Point defects in crystals that contain tin: change in volume per atom and distance to the site's neighbours

Calculated change in volume per atom and distance to the site's neighbours are given for 14 point defects in crystals that contain tin, using PBEsol as implemented in Quantum ESPRESSO 7.5.

| crystal | crystal structure | defect | change in volume (%) | mean distance to neighbours (Å) |
|---|---|---|---|---|
| SnC | zinc blende | 6.25% B | 0.85 | 2.204 |
| Si2Sn | P3m1 | 12.5% Sb | −0.08 | 2.597 |
| SrSnCO | P3m1 | Cl-doped, cell of 36 atoms | 3.48 | 2.718 |
| CuSn | NiAs type | Co-doped, cell of 32 atoms | −1.32 | 2.570 |
| Si5Sn | P-3m1 | 2.5% P | −0.26 | 2.379 |
| BaSnO3 | cubic perovskite | 25% V | −3.41 | 1.971 |
| Ta3Nb3Sn2 | Pmm2 | 16.7% Zr | 1.51 | 3.088 |
| Sn4PbTe4S | I4/mmm | 25% Sb | −0.18 | 3.104 |
| SiSn | R-3m | 25% Al | −5.49 | 2.591 |
| Sn | P6_3/mmc | 12.5% P | −6.21 | 2.649 |
| Sn3N4 | P6_3/m | 12.5% C | 2.42 | 2.106 |
| NaSn5 | P-42_1m | 10% Cd | −2.95 | 2.901 |
| BaSn5 | P6/mmm | 6.67% Ge | −1.27 | 2.913 |
| Si7Sn | P-4m2 | Ga-doped, cell of 32 atoms | 0.37 | 2.393 |

The largest change in volume per atom in the table belongs to Cl-doped SrSnCO (3.48 %), the smallest to Sn with 12.5% P (−6.21 %). Within this table, distance to the site's neighbours gives little indication of change in volume per atom. Nearly the same distance to the site's neighbours (2.597 Å, 2.591 Å) does not imply similar change in volume per atom, as Si2Sn with 12.5% Sb (−0.08 %) and SiSn with 25% Al (−5.49 %) show.